### Values of density, formation energy and lattice parameter a calculated for crystals of space group Pmmm that contain sulfur

The 9 crystals of space group Pmmm that contain sulfur in the table were treated with LDA in SIESTA, and their density, formation energy and lattice parameter a are given as calculated.

```
crystal     density (g/cm³)  formation energy (eV/atom)  a (Å)
Sc2ZrAs2S2             4.64                       -1.52  5.125
RbHf2AlSO5             6.18                       -2.90  4.570
Pb8Se7S                8.37                       -0.61  4.281
Cd2Sn2TeS3             6.18                       -0.51  4.000
Cd2Ge2TeS3             5.88                       -0.40  3.890
Mg2Cd2TeS3             5.06                       -0.93  3.831
CaCuSO                 4.08                       -1.44  3.551
LiSbS2                 3.68                       -0.61  3.414
Ti2NbVS8               3.74                       -1.27  3.255
```

The lattice parameter a ranges from 3.255 Å for Ti2NbVS8 to 5.125 Å for Sc2ZrAs2S2. Crystals with a higher density tend to have a larger lattice parameter a as well. Compared with Sc2ZrAs2S2, Cd2Sn2TeS3 has a higher density (6.18 g/cm³ against 4.64 g/cm³) but a smaller lattice parameter a (4.000 Å against 5.125 Å), contrary to the trend.